For 10 crystals that contain platinum, the maximum atomic spin moment, Fermi velocity and degree of spin polarisation near the Fermi level below were computed with r2SCAN using the unnamed plane-wave code. The crystal structures were relaxed beforehand with PBEsol. Mean atomic mass comes from the formula, not from the calculations.

```
crystal	structure	max. spin moment of an atom (μB)	mean atomic mass (u)	mean Fermi velocity (×10⁵ m/s)	degree of spin polarisation (%)
Ni2Pt	Immm	0.885	104	3.29	74.29
FeNi2Pt	Cmmm	3.202	92	3.72	56.51
CoPt	P4/mmm	2.168	127	4.59	60.42
MnFeNiPt	P4mm	3.667	91	4.63	45.98
MnFeNiPt	R3m	3.557	91	4.61	42.07
MnPt3	Cu3Au type	4.031	160	4.87	18.74
CoPt2Rh	C2/m	2.226	138	3.95	33.17
CoNi2Pt	Cmmm	2.067	93	3.39	61.28
NiCu2Pt	F-43m	0.644	95	2.72	60.02
CoNiPtRu	P4mm	1.870	103	3.34	22.12
```

- In most pairs of crystals, the one with the higher Fermi velocity also has the larger maximum atomic spin moment.
- The trend fails for CoPt against FeNi2Pt. With the higher Fermi velocity (4.59 ×10⁵ m/s against 3.72 ×10⁵ m/s), CoPt has the smaller maximum atomic spin moment (2.168 μB against 3.202 μB).
- CoPt and MnFeNiPt (R3m) have nearly the same Fermi velocity (4.59 ×10⁵ m/s, 4.61 ×10⁵ m/s) but clearly different maximum atomic spin moments (2.168 μB, 3.557 μB).
- For the 3 crystals that contain manganese, the maximum atomic spin moment averages 3.752 μB. For the others it averages 1.866 μB.